**Calculated density of states near the Fermi level, defect formation energy, outward shift of the neighbours and maximum shift of a host atom of point defects in crystals that contain hafnium**

The table covers 14 point defects in crystals that contain hafnium. Its columns give the density of states near the Fermi level, defect formation energy, outward shift of the neighbours and maximum shift of a host atom, as calculated with PBE in VASP.

```
crystal     crystal structure                                                               defect  DOS within 0.4 eV of the Fermi level (states/eV per atom)  defect formation energy (eV)  mean outward shift of neighbours (Å)  max. shift of a host atom (Å)
Hf2Ge                  I4/mcm  Ge vacancy, −2% biaxial strain in the (001) plane, cell of 23 atoms                                                       0.56                           2.9                                −0.029                           0.04
HfGa2Ag                P4/mmm                                  Hf-on-Ga antisite, cell of 32 atoms                                                       0.43                           1.0                                 0.027                           0.12
HfTiN2                 P4/mmm                                  Ti-on-Hf antisite, cell of 32 atoms                                                       0.42                           0.0                                −0.022                           0.05
HfTi2N3                I4/mmm                  N vacancy (next to 4 Hf and 2 Ti), cell of 29 atoms                                                       0.41                           3.1                                 0.029                           0.04
ZrHfTi2N4                R-3m                                         Hf vacancy, cell of 31 atoms                                                       0.37                           2.7                                 0.080                           0.10
ZrHfTiN3                 P3m1                                         Hf vacancy, cell of 23 atoms                                                       0.32                           2.7                                 0.096                           0.12
HfTiTa2Si8                 Pm                           Si vacancy (site 5 of 8), cell of 23 atoms                                                       0.31                          −0.3                                −0.079                           0.40
Zr3Hf3CN5                  Cm                           Hf vacancy (site 1 of 3), cell of 35 atoms                                                       0.28                           4.7                                 0.121                           0.14
HfTiCN                    R3m                                    C-on-N antisite, cell of 28 atoms                                                       0.28                           1.7                                −0.012                           0.02
Hf4CN3                  Pm-3m                                    C-on-N antisite, cell of 32 atoms                                                       0.28                           1.3                                −0.021                           0.03
ZrHfAl4C5                 R3m                           Al vacancy (site 2 of 4), cell of 32 atoms                                                       0.27                           6.1                                 0.038                           0.14
Hf2Ta3C5                 C2/m                           Ta vacancy (site 2 of 2), cell of 29 atoms                                                       0.23                           5.3                                 0.090                           0.12
Hf5CN4                   I4/m                   Hf vacancy (next to 2 C and 4 N), cell of 29 atoms                                                       0.23                           3.1                                 0.095                           0.13
HfWO5                      Pm                            O vacancy (site 3 of 5), cell of 27 atoms                                                       0.17                           4.3                                 0.229                           1.40
```

Most crystals with a larger outward shift of the neighbours also show a higher defect formation energy. The Hf-on-Ga antisite in HfGa2Ag and the Ge vacancy in Hf2Ge are an exception. The Hf-on-Ga antisite in HfGa2Ag has the larger outward shift of the neighbours (0.027 Å against −0.029 Å). Yet its defect formation energy is lower, at 1.0 eV against 2.9 eV. Only neutral defects are considered. The pure elements serve as the source and sink of the exchanged atoms.